**Crystals that contain aluminium and their minimum direct gap, effective electron mass, volume per atom and formation energy**

This table collects minimum direct gap, effective electron mass, volume per atom and formation energy for 16 crystals that contain aluminium, each calculated with r2SCAN in VASP 6.6.1.

```
crystal         structure  minimum direct gap (eV)  electron mass (mₑ)  volume per atom (Å³)  formation energy (eV/atom)
Al2BiAs             P-4m2                     0.57                0.07                  27.1                      -0.252
Al3InSb2P2            R3m                     0.86                0.14                  26.1                      -0.372
AlGaIn2P4           P-4m2                     1.75                0.15                  22.9                      -0.481
AlGa2As3               Cm                     1.24                0.08                  22.8                      -0.512
Al3GaInP5             R3m                     1.74                0.36                  21.4                      -0.603
AlAuS2              P-3m1                     1.62                0.33                  17.5                      -0.490
Al2Sn2O7             C2/m                     2.39                0.33                  12.8                      -2.218
YAlIn2N4            I-4m2                     0.64                0.12                  12.3                      -0.672
Zn2AlIn3O8           R-3m                     2.29                0.25                  11.9                      -2.019
Ga3AlN4                Cm                     2.90                0.22                  11.2                      -0.928
Mg3Sc2Al3InO12         Cm                     4.45                0.43                  10.9                      -3.183
Al2Ga3BN6            P3m1                     3.28                0.28                  10.2                      -0.926
SrTiAl2O6             R32                     2.21                1.51                  10.1                      -3.121
AlGa2InO6              R3                     3.62                0.28                  10.1                      -2.323
CaZrAl2O6             R32                     4.23                1.40                   9.8                      -3.408
LiAlC2O6              R-3                     6.01                1.13                   8.6                      -2.137
```

Crystals with a larger volume per atom mostly have a higher formation energy as well. Compare Al2Sn2O7 with Al2Ga3BN6. Al2Sn2O7 has the larger volume per atom, 12.8 Å³ against 10.2 Å³, and still its formation energy of -2.218 eV/atom is lower than the -0.926 eV/atom of Al2Ga3BN6.